# Point defects in crystals that contain oxygen compared by maximum shift of a host atom, defect formation energy and outward shift of the neighbours

For 8 point defects in crystals that contain oxygen we give the maximum shift of a host atom, defect formation energy and outward shift of the neighbours. All values were computed with MACE-MPA-0 using MACE.

```json
[
  {"crystal": "Zr3HfO8", "crystal structure": "I-42m", "defect": "O vacancy (next to 1 Hf and 1 Zr), cell of 23 atoms", "max. shift of a host atom (Å)": 0.29, "defect formation energy (eV)": 5.85, "mean outward shift of neighbours (Å)": 0.10},
  {"crystal": "ZrSiO", "crystal structure": "P4/nmm", "defect": "Zr vacancy, cell of 23 atoms", "max. shift of a host atom (Å)": 0.19, "defect formation energy (eV)": 3.30, "mean outward shift of neighbours (Å)": 0.17},
  {"crystal": "LaYO3", "crystal structure": "P3m1", "defect": "O vacancy (12-fold site), cell of 29 atoms", "max. shift of a host atom (Å)": 0.16, "defect formation energy (eV)": 5.89, "mean outward shift of neighbours (Å)": -0.01},
  {"crystal": "LaYTa2O8", "crystal structure": "C2", "defect": "O vacancy (site 1 of 4), cell of 23 atoms", "max. shift of a host atom (Å)": 0.41, "defect formation energy (eV)": 6.29, "mean outward shift of neighbours (Å)": 0.03},
  {"crystal": "ZnCuO2", "crystal structure": "P3m1", "defect": "O vacancy (site 1 of 6), cell of 47 atoms", "max. shift of a host atom (Å)": 0.65, "defect formation energy (eV)": 1.71, "mean outward shift of neighbours (Å)": 0.45},
  {"crystal": "Li6ZnO4", "crystal structure": "P4_2/nmc", "defect": "O vacancy, cell of 43 atoms", "max. shift of a host atom (Å)": 0.34, "defect formation energy (eV)": 5.50, "mean outward shift of neighbours (Å)": 0.10},
  {"crystal": "Zn4GeSnO8", "crystal structure": "F-43m", "defect": "Zn vacancy, cell of 27 atoms", "max. shift of a host atom (Å)": 0.18, "defect formation energy (eV)": 4.79, "mean outward shift of neighbours (Å)": 0.11},
  {"crystal": "Ba2ZrHfO6", "crystal structure": "P4/mmm", "defect": "O vacancy (next to 1 Hf and 1 Zr), cell of 29 atoms", "max. shift of a host atom (Å)": 0.08, "defect formation energy (eV)": 6.32, "mean outward shift of neighbours (Å)": 0.04}
]
```

The extremes of defect formation energy are the O vacancy in Ba2ZrHfO6 with 6.32 eV and the O vacancy in ZnCuO2 with 1.71 eV. Crystals with a higher defect formation energy mostly have a smaller outward shift of the neighbours. Compare the O vacancy in Ba2ZrHfO6 with the O vacancy in LaYO3: the defect formation energy is 6.32 eV and 5.89 eV respectively, so the O vacancy in Ba2ZrHfO6 has the higher defect formation energy, yet its outward shift of the neighbours is larger (0.04 Å against -0.01 Å). Averaged over the 3 crystals that contain zinc, the defect formation energy is 4.00 eV, against 5.53 eV for the rest. The defects are neutral, and their energies are for atoms exchanged with the pure elements.